Listed here are 12 films that contain sulfur with their ionisation energy, band gap and electron affinity, calculated at the PBEsol level using VASP. I took the structures from an earlier relaxation with PBE.

```
crystal,crystal structure,film,ionisation energy (eV),band gap (eV),electron affinity (eV)
Rh2S3(0001),R-3c,10.6 Å,5.3,0.349,4.915
BeCd2Se2S(010),Imm2,18.4 Å,5.5,1.184,4.275
ZnBe3TeSe2S(010),Cm,7.6 Å,6.1,1.875,4.194
Zn2CdSe2S(010),Cm,8.1 Å,5.8,1.702,4.132
Pb6SeS5(110),P2/m,11.1 Å,4.9,0.805,4.120
MgS(10-10),P6_3mc,7.0 Å,6.6,2.731,3.908
Zn5TeS4(100),I-4m2,7.9 Å,5.1,1.327,3.801
ZnS(11-20),R3m,7.7 Å,6.2,2.485,3.700
Li4SiGeS6(010),Cm,17.7 Å,5.9,2.308,3.635
CdPbSeS(11-20),R3m,8.3 Å,5.0,1.398,3.617
KTiS2(11-20),R-3m,3.7 Å,3.4,0.237,3.145
Na2S(010),Pnma,4.3 Å,3.2,1.692,1.526
```

The table shows a general trend of larger band gaps in crystals with higher ionisation energies. The tendency does not hold for Rh2S3(0001) and Na2S(010). The ionisation energy is 5.3 eV for Rh2S3(0001) and 3.2 eV for Na2S(010), so it is higher for Rh2S3(0001), whereas the band gap of Rh2S3(0001) (0.349 eV) is smaller than that of Na2S(010) (1.692 eV). Of the crystals in the table, MgS(10-10) has the highest ionisation energy (6.6 eV) and Na2S(010) the lowest (3.2 eV).